### Crystals that contain silicon: shear modulus, density and formation energy

This table reports calculated shear modulus, density and formation energy for 10 crystals that contain silicon. The calculations were made with PBE in the unnamed plane-wave code.

\begin{tabular}{lrrrr}
\hline
crystal & structure & shear modulus (GPa) & density (g/cm³) & formation energy (eV/atom) \\
\hline
SiGe2SnO8 & P1 & 20 & 3.526 & -1.8071 \\
SiO2 & P4\_12\_12 & 41 & 2.180 & -2.7831 \\
Si2Ge3Sn & I-4m2 & 45 & 4.462 & 0.0737 \\
LiY2Si2 & P4/mbm & 48 & 3.738 & -0.6712 \\
ZnSiO3 & R-3 & 58 & 5.039 & -2.1077 \\
NiRuSiSn & Pmn2\_1 & 60 & 7.977 & -0.3375 \\
YScSi2O7 & C2 & 64 & 3.662 & -3.1886 \\
SiSn3C4 & Amm2 & 97 & 6.051 & 0.5969 \\
Si2SnC3 & Cm & 132 & 4.728 & 0.2074 \\
WSiGe & Pmmn & 157 & 10.827 & -0.1155 \\
\hline
\end{tabular}

The table shows a general trend of higher densities in crystals with higher shear moduli. Compared with NiRuSiSn, Si2SnC3 has a higher shear modulus, 132 GPa against 60 GPa. Its density, however, is lower: 4.728 g/cm³ for Si2SnC3 and 7.977 g/cm³ for NiRuSiSn. Of the crystals in the table, WSiGe has the highest density (10.827 g/cm³) and SiO2 the lowest (2.180 g/cm³).